**Table of minimum direct gaps for crystals that contain carbon**

For 11 crystals that contain carbon I ran PBE calculations in FLEUR. The table shows the resulting minimum direct gaps. All geometries had been relaxed with PBEsol before I ran these calculations. The average atomic mass is fixed by the formula, so it doesn't depend on the calculations.

```
crystal    structure  minimum direct gap (eV)  mean atomic mass (u)
SiC5            P3m1                    3.151                    15
Al2CO          P-6m2                    1.880                    20
Al2CS            R3m                    1.777                    25
TiSiC2          P3m1                    1.062                    25
VAlC2            R3m                    1.470                    25
Ti2CO2         I-4m2                    0.932                    28
Si3SnC4        P-43m                    1.823                    31
ZrSiC2        P6_3mc                    0.927                    36
ZrC      zinc blende                    0.551                    52
SiSn3C4        P-43m                    1.776                    54
VTlC2            R3m                    0.752                    70
```

SiC5 has the largest minimum direct gap in the table at 3.151 eV, and ZrC has the smallest minimum direct gap at 0.551 eV. The mean atomic mass and the minimum direct gap run against each other fairly well: a higher mean atomic mass mostly means a smaller minimum direct gap, with some exceptions. One case that doesn't fit is Si3SnC4 compared with TiSiC2. The mean atomic mass of Si3SnC4 is 31 u and that of TiSiC2 is 25 u, but the minimum direct gap of Si3SnC4 (1.823 eV) is larger than the 1.062 eV of TiSiC2.